Crystals with the wurtzite structure compared by lattice parameter c and elastic constant C33

Here we collect calculated lattice parameter c and elastic constant C33 for 8 crystals with the wurtzite structure. The calculations used PET-MAD-S 1.6+D3(BJ) and were run in UPET. Unlike the other columns, the mean atomic mass follows from the chemical formula and needs no calculation.

<table>
<tr><th>crystal</th><th>mean atomic mass (u)</th><th>c (Å)</th><th>C33 (GPa)</th></tr>
<tr><td>BN</td><td>12.4</td><td>4.20</td><td>1038.76</td></tr>
<tr><td>AlN</td><td>20.5</td><td>4.96</td><td>363.76</td></tr>
<tr><td>GaN</td><td>41.9</td><td>5.17</td><td>387.14</td></tr>
<tr><td>GaP</td><td>50.3</td><td>6.31</td><td>185.09</td></tr>
<tr><td>InN</td><td>64.4</td><td>5.68</td><td>226.46</td></tr>
<tr><td>MgTe</td><td>76.0</td><td>7.42</td><td>60.25</td></tr>
<tr><td>ZnTe</td><td>96.5</td><td>7.05</td><td>98.68</td></tr>
<tr><td>HgTe</td><td>164.1</td><td>7.60</td><td>76.18</td></tr>
</table>

The lattice parameter c and the elastic constant C33 tend to move in opposite directions here: a larger lattice parameter c usually comes with a lower elastic constant C33. GaN and AlN go against this trend. GaN has the larger lattice parameter c of the two (5.17 Å against 4.96 Å), yet its elastic constant C33 (387.14 GPa) is higher than that of AlN (363.76 GPa). Of the crystals in the table, 4 contain nitrogen. Their mean elastic constant C33 is 504.03 GPa, while the others average 105.05 GPa. The series BN 1038.76 GPa, AlN 363.76 GPa, GaN 387.14 GPa, InN 226.46 GPa replaces one element by the next one down its group each time. The elastic constant C33 does not follow a steady trend along it.